The density, volume per atom and formation energy below were calculated for 17 crystals of space group P-3m1 with PBE, using VASP.

| crystal | density (g/cm³) | volume per atom (Å³) | formation energy (eV/atom) |
|---|---|---|---|
| Co3Cu2 | 7.926 | 12.73 | 0.56 |
| InAuSn2 | 8.265 | 27.59 | -0.08 |
| Ti3Ni2 | 5.614 | 15.44 | -0.14 |
| Cr2CN | 5.539 | 9.74 | -0.17 |
| TiTa2Co9 | 11.025 | 11.80 | -0.24 |
| Cd2NF | 6.966 | 15.36 | -0.35 |
| Nb8C7N | 7.818 | 11.17 | -0.61 |
| K3Bi2PS6 | 4.051 | 25.91 | -0.62 |
| EuCd2As2 | 6.850 | 25.53 | -0.63 |
| Au2SnPbO4 | 9.200 | 17.69 | -0.69 |
| ZrCrN2 | 6.568 | 10.82 | -0.84 |
| BaAu2SnO4 | 7.467 | 19.85 | -1.01 |
| Na2CoNiO4 | 4.750 | 9.95 | -1.21 |
| RbLi3O2 | 1.826 | 20.96 | -1.39 |
| ScBi3O6 | 7.710 | 16.54 | -1.59 |
| Hf2SnO6 | 9.540 | 11.06 | -2.78 |
| La2YSc3O9 | 5.271 | 13.56 | -3.26 |

No clear trend connects density with formation energy in this table. The formation energy ranges from -3.26 eV/atom for La2YSc3O9 to 0.56 eV/atom for Co3Cu2. Averaged over the 7 crystals that contain oxygen, the formation energy is -1.70 eV/atom. For the others it is -0.31 eV/atom.